**Density, density of states near the Fermi level, c-axis product of resistivity and mean free path and Drude plasma energy of crystals of space group P4/nmm**

Listed here are 13 crystals of space group P4/nmm with their density, density of states near the Fermi level, c-axis product of resistivity and mean free path and Drude plasma energy, calculated at the r2SCAN level using the unnamed code.

```json
[
  {"crystal": "LaRuSi", "density (g/cm³)": 6.9, "DOS within 0.2 eV of the Fermi level (states/eV per atom)": 0.70, "c-axis product of resistivity and mean free path (×10⁻¹⁶ Ω m²)": 12.51, "Drude plasma energy (eV)": 3.53},
  {"crystal": "Ti2Pd", "density (g/cm³)": 6.9, "DOS within 0.2 eV of the Fermi level (states/eV per atom)": 1.19, "c-axis product of resistivity and mean free path (×10⁻¹⁶ Ω m²)": 29.88, "Drude plasma energy (eV)": 3.66},
  {"crystal": "CaGaC", "density (g/cm³)": 3.8, "DOS within 0.2 eV of the Fermi level (states/eV per atom)": 0.77, "c-axis product of resistivity and mean free path (×10⁻¹⁶ Ω m²)": 47.22, "Drude plasma energy (eV)": 4.01},
  {"crystal": "WSiAs", "density (g/cm³)": 10.3, "DOS within 0.2 eV of the Fermi level (states/eV per atom)": 0.47, "c-axis product of resistivity and mean free path (×10⁻¹⁶ Ω m²)": 16.79, "Drude plasma energy (eV)": 4.38},
  {"crystal": "HfTaSi", "density (g/cm³)": 12.1, "DOS within 0.2 eV of the Fermi level (states/eV per atom)": 0.37, "c-axis product of resistivity and mean free path (×10⁻¹⁶ Ω m²)": 29.16, "Drude plasma energy (eV)": 4.38},
  {"crystal": "ZrGeSb", "density (g/cm³)": 7.5, "DOS within 0.2 eV of the Fermi level (states/eV per atom)": 0.31, "c-axis product of resistivity and mean free path (×10⁻¹⁶ Ω m²)": 62.26, "Drude plasma energy (eV)": 4.44},
  {"crystal": "HfNbN", "density (g/cm³)": 11.2, "DOS within 0.2 eV of the Fermi level (states/eV per atom)": 0.45, "c-axis product of resistivity and mean free path (×10⁻¹⁶ Ω m²)": 13.24, "Drude plasma energy (eV)": 4.57},
  {"crystal": "VSiGe", "density (g/cm³)": 6.2, "DOS within 0.2 eV of the Fermi level (states/eV per atom)": 0.40, "c-axis product of resistivity and mean free path (×10⁻¹⁶ Ω m²)": 15.88, "Drude plasma energy (eV)": 4.65},
  {"crystal": "NbAlC", "density (g/cm³)": 5.6, "DOS within 0.2 eV of the Fermi level (states/eV per atom)": 0.45, "c-axis product of resistivity and mean free path (×10⁻¹⁶ Ω m²)": 13.72, "Drude plasma energy (eV)": 6.21},
  {"crystal": "NiRu", "density (g/cm³)": 11.0, "DOS within 0.2 eV of the Fermi level (states/eV per atom)": 1.27, "c-axis product of resistivity and mean free path (×10⁻¹⁶ Ω m²)": 6.27, "Drude plasma energy (eV)": 7.09},
  {"crystal": "PdRu", "density (g/cm³)": 12.1, "DOS within 0.2 eV of the Fermi level (states/eV per atom)": 1.00, "c-axis product of resistivity and mean free path (×10⁻¹⁶ Ω m²)": 10.75, "Drude plasma energy (eV)": 7.26},
  {"crystal": "PtRu", "density (g/cm³)": 17.1, "DOS within 0.2 eV of the Fermi level (states/eV per atom)": 0.82, "c-axis product of resistivity and mean free path (×10⁻¹⁶ Ω m²)": 9.70, "Drude plasma energy (eV)": 7.64},
  {"crystal": "MgAu", "density (g/cm³)": 10.0, "DOS within 0.2 eV of the Fermi level (states/eV per atom)": 0.34, "c-axis product of resistivity and mean free path (×10⁻¹⁶ Ω m²)": 11.22, "Drude plasma energy (eV)": 7.74}
]
```

As a tendency, the Drude plasma energy and the c-axis product of resistivity and mean free path run in opposite directions: the crystals whose Drude plasma energy is higher mostly have a c-axis product of resistivity and mean free path that is smaller. ZrGeSb does not fit this tendency: its Drude plasma energy is higher than that of LaRuSi (4.44 eV against 3.53 eV), yet its c-axis product of resistivity and mean free path is larger (62.26 ×10⁻¹⁶ Ω m² against 12.51 ×10⁻¹⁶ Ω m²).